This entry collects the defect formation energy and outward shift of the neighbours of 10 silicon vacancies. The values are results of SevenNet-l3i5 calculations performed with SevenNet.

| crystal | crystal structure | defect | defect formation energy (eV) | mean outward shift of neighbours (Å) |
|---|---|---|---|---|
| SiGeO4 | C2 | Si vacancy, cell of 35 atoms | 14.3 | -0.20 |
| Si2GeO6 | C2 | Si vacancy, cell of 35 atoms | 15.2 | -0.05 |
| Si | I4_1/amd | Si vacancy, −0.8% biaxial strain in the (001) plane, cell of 31 atoms | 2.1 | -0.27 |
| Si3Ge5 | Cm | Si vacancy (site 1 of 6), cell of 31 atoms | 1.6 | -0.31 |
| ZrSiC2 | R3m | Si vacancy, cell of 63 atoms | 5.2 | 0.51 |
| PdPtSi | Amm2 | Si vacancy (next to 5 Pd and 4 Pt), cell of 35 atoms | 1.9 | -0.03 |
| CoNiSi4 | R-3m | Si vacancy (4-fold site), cell of 23 atoms | 1.2 | 0.01 |
| Co3NiSi8 | Pm-3m | Si vacancy, cell of 23 atoms | 1.6 | 0.02 |
| SiGe | Pmc2_1 | Si vacancy (next to 2 Ge and 2 Si), cell of 23 atoms | 1.7 | -0.53 |
| Si14GeC | P3m1 | Si vacancy (site 6 of 14), cell of 47 atoms | 2.7 | 0.17 |

The defect formation energy ranges from 1.2 eV for the Si vacancy in CoNiSi4 to 15.2 eV for the Si vacancy in Si2GeO6. For the crystals listed, knowledge of the outward shift of the neighbours gives little indication of the defect formation energy. The mean defect formation energy is 7.1 eV for the 5 crystals that contain germanium, as against 2.4 eV for the rest of the table. All defects considered are neutral. Their energies are given for atoms exchanged with the pure elements.